Crystals of the Cu3Au type: bulk modulus, lattice parameter a and elastic constant C11

The table below lists the bulk modulus, lattice parameter a and elastic constant C11 of 12 crystals of the Cu3Au type, all calculated with PET-OMat-S in UPET.

\begin{tabular}{lrrr}
\hline
crystal & bulk modulus (GPa) & a (Å) & C11 (GPa) \\
\hline
Mg3Bi & 35.7 & 4.6280 & 50.99 \\
CuPt3 & 216.4 & 3.8912 & 273.19 \\
NiMo3 & 218.8 & 3.8670 & 228.33 \\
NbZn3 & 124.1 & 3.9421 & 188.56 \\
Ru3Mo & 282.9 & 3.8506 & 394.28 \\
NiW3 & 282.3 & 3.9042 & 300.94 \\
Fe3Ge & 147.7 & 3.6334 & 193.56 \\
LaGa3 & 59.9 & 4.4783 & 89.88 \\
ThBi3 & 59.0 & 4.9770 & 69.05 \\
TaIr3 & 307.7 & 3.9242 & 501.88 \\
FeAg3 & 98.3 & 4.0596 & 103.97 \\
HfRh3 & 218.2 & 3.9381 & 310.52 \\
\hline
\end{tabular}

TaIr3 has the highest elastic constant C11 in the table, at 501.88 GPa. The lowest elastic constant C11 belongs to Mg3Bi, at 50.99 GPa. There is a tendency for a higher elastic constant C11 to go with a higher bulk modulus. It is a tendency, not a strict rule. Compare CuPt3 with NiMo3: the elastic constant C11 is 273.19 GPa for CuPt3 and 228.33 GPa for NiMo3, so CuPt3 has the higher elastic constant C11. Even so, its bulk modulus of 216.4 GPa is lower than the 218.8 GPa of NiMo3.